Calculated volume per atom and density for crystals of space group R-3m

We calculated the volume per atom and density for 11 crystals of space group R-3m, using r2SCAN in VASP 6.6.1, and collected the results in the table that follows. Keep in mind that the mean atomic mass is fixed by the formula and isn't calculated.

\begin{tabular}{lrrr}
\hline
crystal & mean atomic mass (u) & volume per atom (Å³) & density (g/cm³) \\
\hline
Zr7Co6 & 76.32 & 16.11 & 7.9 \\
Zr3Nb2N5 & 52.95 & 11.50 & 7.6 \\
Nb2GeC & 67.61 & 14.58 & 7.7 \\
CoRuSi4 & 45.39 & 13.66 & 5.5 \\
ZrHf6C7 & 89.02 & 12.53 & 11.8 \\
Cu6Sb3As & 82.15 & 19.93 & 6.8 \\
Ta7Cu6 & 126.76 & 14.94 & 14.1 \\
Zr4MoC5 & 52.09 & 12.45 & 6.9 \\
Nb5C2N3 & 53.06 & 10.98 & 8.0 \\
K2PbBi3 & 152.06 & 35.96 & 7.0 \\
CuCrO2 & 36.88 & 10.98 & 5.6 \\
\hline
\end{tabular}

The volume per atom and the mean atomic mass go the same way on the whole, in that the larger the one, the higher the other, as a rule rather than without fail. Compare CoRuSi4 with Nb5C2N3. The volume per atom is larger for CoRuSi4 (13.66 Å³ against 10.98 Å³), but the mean atomic mass of CoRuSi4 is lower (45.39 u against 53.06 u). We see the same kind of exception again with Zr7Co6 and ZrHf6C7. Here Zr7Co6 has the larger volume per atom, 16.11 Å³ against 12.53 Å³ for ZrHf6C7, so you might expect its mean atomic mass to follow, but the mean atomic mass of Zr7Co6 is lower, at 76.32 u compared with 89.02 u.